**Films with (11-20) faces compared by electron affinity, ionisation energy and minimum direct gap**

This table holds electron affinity, ionisation energy and minimum direct gap for 9 films with (11-20) faces. The values come from LDA calculations in CP2K 2026.2. Geometries were relaxed with PBE in a preceding step.

```
crystal          crystal structure    film  electron affinity (eV)  ionisation energy (eV)  minimum direct gap (eV)
AlGaInN3(11-20)               P3m1   6.6 Å                    4.70                     5.8                    1.076
MgZnSeS(11-20)                P3m1  10.1 Å                    3.90                     6.1                    2.220
CdSnTe3(11-20)                 R3m   8.7 Å                    4.32                     5.0                    0.862
Al2AsP(11-20)                 P3m1   9.9 Å                    4.03                     5.7                    1.834
ScGaO3(11-20)                  R-3   5.2 Å                    4.21                     6.9                    2.776
InAlSb2(11-20)                P3m1   4.5 Å                    3.91                     5.4                    1.476
ZnCdSe2(11-20)                 R3m   4.2 Å                    3.87                     6.0                    2.091
Cd4HgS5(11-20)                 R3m   6.3 Å                    4.56                     6.0                    1.415
Zn3CdO4(11-20)                P3m1   8.4 Å                    5.37                     6.3                    0.893
```

ScGaO3(11-20) has the largest minimum direct gap in the table (2.776 eV), and CdSnTe3(11-20) has the smallest (0.862 eV). Crystals with a larger electron affinity mostly have a smaller minimum direct gap. AlGaInN3(11-20) runs against this: its electron affinity is larger than that of CdSnTe3(11-20) (4.70 eV against 4.32 eV), but its minimum direct gap is larger (1.076 eV against 0.862 eV).